**Bismuth-doped crystals: maximum atomic spin moment and density of states near the Fermi level**

For 9 bismuth-doped crystals, the maximum atomic spin moment and density of states near the Fermi level were computed at the r2SCAN level with the unnamed code. The table gives the results. Before these calculations, all structures were relaxed with a different method, PBEsol.

```
crystal  crystal structure                             defect  max. spin moment of an atom (μB)  DOS within 0.4 eV of the Fermi level (states/eV per atom)
KLaMoO4             P4/nmm         Bi-doped, cell of 28 atoms                               0.6                                                      0.207
TiV3O8                C2/m         Bi-doped, cell of 36 atoms                               0.9                                                      0.258
VO2               P4_2/mnm         Bi-doped, cell of 24 atoms                               0.9                                                      0.357
VCo2Sn             Heusler         Bi-doped, cell of 32 atoms                               1.2                                                      0.582
FeSb3                 Im-3         Bi-doped, cell of 32 atoms                               1.2                                                      0.475
TiVTe4                   –  Bi-doped, sheet, cell of 36 atoms                               1.7                                                      0.466
CrNiSe2              P-3m1         Bi-doped, cell of 36 atoms                               3.1                                                      0.403
MnTe2                 Pa-3         Bi-doped, cell of 24 atoms                               3.8                                                      0.437
GdSb             rock salt         Bi-doped, cell of 32 atoms                               7.0                                                      0.108
```

Knowing the maximum atomic spin moment of a crystal here says little about its density of states near the Fermi level. At the top of the density of states near the Fermi level range stands Bi-doped VCo2Sn with 0.582 states/eV per atom. At the bottom stands Bi-doped GdSb with 0.108 states/eV per atom.